Computed values of mean nearest-neighbour distance and surface energy for films with (010) faces that contain oxygen

This table gives calculated values of the mean nearest-neighbour distance and surface energy for 16 films with (010) faces that contain oxygen, with every calculation done in UPET 0.3.1 at the PET-MAD-S 1.6 level.

| crystal | crystal structure | film | mean nearest-neighbour distance (Å) | surface energy (J/m²) |
|---|---|---|---|---|
| ZrO2(010) | P2_1/c | 10.5 Å | 2.037 | 2.58 |
| MgZn3O4(010) | Cm | 4.9 Å | 1.894 | 1.30 |
| Cd2SnO4(010) | Pbam | 10.0 Å | 2.101 | 1.08 |
| TaVO5(010) | P2_1/m | 3.7 Å | 1.751 | 0.56 |
| TaAlO4(010) | Pbcn | 5.6 Å | 1.798 | 0.99 |
| MgCd3O4(010) | Amm2 | 8.6 Å | 2.024 | 0.94 |
| VRuO4(010) | Cmmm | 13.3 Å | 1.849 | 0.67 |
| Y2O3(010) | Pbcn | 8.7 Å | 2.190 | 1.68 |
| IrWO4(010) | Cmmm | 13.5 Å | 1.950 | 0.97 |
| NaMoO3F(010) | P2_1/m | 7.4 Å | 1.895 | 0.39 |
| HfTiO4(010) | P2_1/m | 5.8 Å | 1.852 | 0.51 |
| HfO2(010) | P2_12_12 | 7.7 Å | 1.996 | 2.90 |
| Na2SO4(010) | Fddd | 12.2 Å | 1.715 | 0.49 |
| NbVO5(010) | Cm | 9.3 Å | 1.735 | 0.67 |
| Na3In2CoO6(010) | C2/m | 4.7 Å | 2.066 | 1.52 |
| YTaO4(010) | P2/c | 5.5 Å | 1.939 | 0.80 |

Of all the crystals in the table, HfO2(010) has the highest surface energy at 2.90 J/m², while NaMoO3F(010) has the lowest surface energy at 0.39 J/m². The surface energy and the mean nearest-neighbour distance appear to be linked, since a higher surface energy generally comes with a larger mean nearest-neighbour distance in this set. When NbVO5(010) and NaMoO3F(010) are compared, the tendency is reversed: NbVO5(010) has the higher surface energy, 0.67 J/m² against 0.39 J/m², yet its mean nearest-neighbour distance is smaller, 1.735 Å against 1.895 Å.